The table lists the density and electronic permittivity of 9 crystals that contain bromine, which we calculate with r2SCAN+D3(BJ) in the unnamed plane-wave code.

| crystal | density (g/cm³) | electronic relative permittivity |
|---|---|---|
| SnAs2H22C16Br6F2 (P-1) | 2.5 | 2.981 |
| ScBr2Cl (Pm) | 3.3 | 3.535 |
| BeBr2 (Ibam) | 3.5 | 2.968 |
| BeIBr (Ima2) | 3.8 | 3.250 |
| Be2I3Br (Cm) | 4.0 | 3.409 |
| LaScBr4Cl2 (Pm) | 4.1 | 3.933 |
| LaBr2Cl (Pm) | 4.7 | 4.009 |
| AgBr (zinc blende) | 5.2 | 4.046 |
| AuBr (I4_1/amd) | 8.2 | 5.167 |

Where the electronic permittivity is higher, the density is usually higher too. ScBr2Cl and BeIBr run against this tendency: ScBr2Cl has the higher electronic permittivity of the two (3.535 against 3.250), yet its density, 3.3 g/cm³, is lower than that of BeIBr, 3.8 g/cm³.